## Formation energy and mean nearest-neighbour distance of crystals of three elements

Calculations with MACE-MPA-0, run in MACE, provide the formation energy and mean nearest-neighbour distance of the 10 crystals of three elements in the table below.

| crystal | formation energy (eV/atom) | mean nearest-neighbour distance (Å) |
|---|---|---|
| ThPbI6 (P-31c) | -1.179 | 3.1088 |
| Sc2CO (P-6m2) | -1.866 | 2.1646 |
| Mg3Zn5S8 (Pm) | -1.035 | 2.3771 |
| LiInSe2 (R-3m) | -0.813 | 2.7923 |
| BaCaAl8 (Cmmm) | -0.208 | 2.8164 |
| SrSnO3 (P3m1) | -2.029 | 2.2161 |
| TlAgI2 (P4/mmm) | -0.375 | 3.4447 |
| Ba3SnS4 (Pm-3m) | -1.623 | 3.1646 |
| LiYO2 (P6_3/mmc) | -2.970 | 1.9289 |
| Y3TiO6 (Cm) | -3.472 | 2.1122 |

The mean nearest-neighbour distance and the formation energy tend to rise together: a larger mean nearest-neighbour distance usually comes with a higher formation energy. Ba3SnS4 runs against this tendency: its mean nearest-neighbour distance is larger than that of LiInSe2 (3.1646 Å against 2.7923 Å), yet its formation energy is lower (-1.623 eV/atom against -0.813 eV/atom). The mean nearest-neighbour distance ranges from 1.9289 Å for LiYO2 to 3.4447 Å for TlAgI2.